The minimum direct gap, effective electron mass and effective hole mass of crystals that contain phosphorus

For this comparison I took 6 crystals that contain phosphorus and calculated their minimum direct gap, effective electron mass and effective hole mass with PBEsol, using VASP. I used crystal structures that had already been relaxed with r2SCAN. The mean atomic mass in the table follows from the formula alone, not from any calculation.

| crystal | mean atomic mass (u) | minimum direct gap (eV) | electron mass (mₑ) | hole mass (mₑ) |
|---|---|---|---|---|
| Ba3GaPO7 (P6_3mc) | 52.06 | 3.29 | 0.5 | 1.6 |
| Ba3BPO7 (P6_3mc) | 47.15 | 3.48 | 0.6 | 1.9 |
| Al3InSb2P2 (R3m) | 62.65 | 0.42 | 0.1 | 0.2 |
| Zn2Ge2AsP3 (C2) | 55.48 | 1.05 | 0.2 | 0.2 |
| Ba3AlPO7 (P6_3mc) | 48.49 | 3.37 | 0.5 | 1.4 |
| B4PN3 (Cm) | 14.53 | 0.84 | 0.4 | 0.3 |

Of all the crystals in the table, Ba3BPO7 has the largest minimum direct gap, 3.48 eV. The smallest minimum direct gap, 0.42 eV, belongs to Al3InSb2P2. The effective electron mass and the minimum direct gap largely move in step: the larger the one, the larger the other, as a rule.

B4PN3 and Zn2Ge2AsP3 break the pattern. With 0.4 mₑ, B4PN3 has the larger effective electron mass (against 0.2 mₑ for Zn2Ge2AsP3), while its minimum direct gap of 0.84 eV is smaller than the 1.05 eV of Zn2Ge2AsP3. Averaging the minimum direct gap gives 3.38 eV for the 3 crystals that contain oxygen and 0.77 eV for all the others. The minimum direct gap decreases step by step as one element moves down its group: Ba3BPO7 3.48 eV, Ba3AlPO7 3.37 eV, Ba3GaPO7 3.29 eV.